This table covers band gap and formation energy for 10 crystals of three elements. The numbers come from calculations. They were run in CP2K with PBE.

```
crystal      structure  band gap (eV)  formation energy (eV/atom)
CoNi2Ge6          Immm          0.000                      -0.123
WMoSe6            P4mm          0.000                       0.127
TiCrS2           P-3m1          0.000                      -1.062
VGaGe2          P6_3mc          0.000                       0.327
Al2CoNi           Cmmm          0.000                      -0.563
ZrCoBi    half-Heusler          0.976                      -0.373
RbAgSe          I4/mmm          1.448                      -0.672
Sc3GaO6             R3          4.241                      -3.071
Li6Hf2O7          C2/c          4.588                      -2.689
HfSi2O6           C2/c          5.513                      -3.014
```

The mean band gap is 4.781 eV for the 3 crystals that contain oxygen. It is 0.346 eV for the remaining ones. Compare the formation energy with the band gap. Crystals with a higher formation energy mostly have a smaller band gap. This is a tendency, not a rule. Not every pair fits. ZrCoBi has the higher formation energy, -0.373 eV/atom compared with -1.062 eV/atom for TiCrS2. Its band gap, 0.976 eV, is larger than the 0.000 eV of TiCrS2.

With PBE, calculated band gaps tend to fall below measured values.